## Crystals that contain lead: band gaps

This record gives calculated band gaps for 17 crystals that contain lead. The calculations were run in GPAW with HSE06@PBE. Before these calculations, all structures were relaxed with PBEsol. Unlike the other columns, the mean atomic mass came directly from the composition.

| crystal | structure | band gap (eV) | mean atomic mass (u) |
|---|---|---|---|
| Si2Ge3PbN8 | C2 | 2.65 | 42 |
| CaMo2PbO8 | I-4 | 3.94 | 47 |
| MgZr2PbO6 | Pmm2 | 3.96 | 51 |
| CaSn2PbO6 | P4/mmm | 3.43 | 58 |
| PbSeO4 | C2/c | 4.67 | 58 |
| Ga2PbO4 | Cc | 4.73 | 59 |
| Pb2SeSO6 | Pm | 4.13 | 62 |
| Li4PbSe2I2 | P4/mmm | 1.42 | 72 |
| ZrSnPb2O6 | R3m | 4.11 | 72 |
| Hf2SnPbO6 | P4/mmm | 3.07 | 78 |
| MgPb2S3 | Pmn2_1 | 1.38 | 89 |
| CdPb5S6 | C2/m | 1.17 | 112 |
| Cs2PbSe3 | C2/m | 1.70 | 118 |
| SnPbTeSe | R3m | 0.16 | 133 |
| BaPb3Se4 | Pm-3m | 0.91 | 134 |
| Pb4Te2SeS | P2/m | 0.76 | 149 |
| PbI2 | rutile | 2.48 | 154 |

Of all entries, Ga2PbO4 had the largest band gap (4.73 eV) and SnPbTeSe the smallest (0.16 eV). As a rule, where the band gap was larger, the mean atomic mass was lower. Pb2SeSO6 and Si2Ge3PbN8 went against this trend. Pb2SeSO6 had the larger band gap of the two (4.13 eV against 2.65 eV), yet its mean atomic mass was higher: 62 u against 42 u. Whether each of these crystals could be synthesised was outside what the calculations showed. Some had been proposed only on paper.